The table lists the maximum shift of a host atom, density of states near the Fermi level and defect formation energy of 7 point defects in crystals that contain molybdenum, calculated with r2SCAN+D3(BJ)-ATM in the unnamed code.

```
crystal     crystal structure                                      defect  max. shift of a host atom (Å)  DOS within 0.4 eV of the Fermi level (states/eV per atom)  defect formation energy (eV)
Ti3Mo3P4C2              P-3m1           Ti interstitial, cell of 49 atoms                           1.80                                                       0.39                          3.28
TaMoSe2S2               P-6m2                 S vacancy, cell of 23 atoms                           0.45                                                       0.19                          2.99
TiMoSi2C4                P3m1  Si vacancy (site 2 of 2), cell of 31 atoms                           0.30                                                       0.24                          4.13
Al8Mo3                   C2/m  Al vacancy (site 1 of 4), cell of 32 atoms                           0.25                                                       0.32                          2.73
ReMo3S8                  Pmm2  Mo vacancy (site 2 of 3), cell of 23 atoms                           0.10                                                       0.35                          4.93
NbMoSe2S2                P3m1  S vacancy (next to 3 Mo), cell of 23 atoms                           0.08                                                       0.42                          3.64
OsMo3                   Pm-3n         Os-on-Mo antisite, cell of 32 atoms                           0.03                                                       0.90                          0.35
```

No crystal in the table has a defect formation energy above that of the Mo vacancy in ReMo3S8, which is 4.93 eV, and none has one below that of the Os-on-Mo antisite in OsMo3, which is 0.35 eV. No clear connection between the defect formation energy and the density of states near the Fermi level can be read from this table. Among the crystals, 3 contain sulfur. Their mean defect formation energy is 3.85 eV, while the other crystals have a mean of 2.62 eV. Defect energies here are for neutral defects, with atoms exchanged with the pure elements.